For 12 crystals of the Cu3Au type the table gives volume per atom and density. The numbers were calculated with BLYP+D3(BJ), run in VASP. No calculation is needed for the mean atomic mass, since the formula fixes it.

| crystal | volume per atom (Å³) | mean atomic mass (u) | density (g/cm³) |
|---|---|---|---|
| ScAl3 | 16.14 | 31.5 | 3.2 |
| HfH3 | 7.10 | 45.4 | 10.6 |
| CoPd3 | 14.00 | 94.5 | 11.2 |
| Cu3Au | 12.86 | 96.9 | 12.5 |
| CdCu3 | 13.18 | 75.8 | 9.5 |
| ZnPt3 | 14.93 | 162.7 | 18.1 |
| Hf3Au | 19.70 | 183.1 | 15.4 |
| Fe3W | 11.61 | 87.8 | 12.6 |
| Tc3Mo | 14.59 | 96.7 | 11.0 |
| Cd3Ir | 17.96 | 132.4 | 12.2 |
| Ag3Au | 17.24 | 130.1 | 12.5 |
| SrMg3 | 27.67 | 40.1 | 2.4 |

Looking at density, the range runs from 2.4 g/cm³ for SrMg3 up to 18.1 g/cm³ for ZnPt3. A higher mean atomic mass usually comes with a higher density here, with some exceptions. Cd3Ir breaks this: its mean atomic mass is higher than that of Fe3W, 132.4 u against 87.8 u, yet its density is lower, 12.2 g/cm³ against 12.6 g/cm³. Density follows from two numbers, the mean atomic mass and the volume per atom. Mass in u over volume in Å³, times 1.6605, gives the density in g/cm³.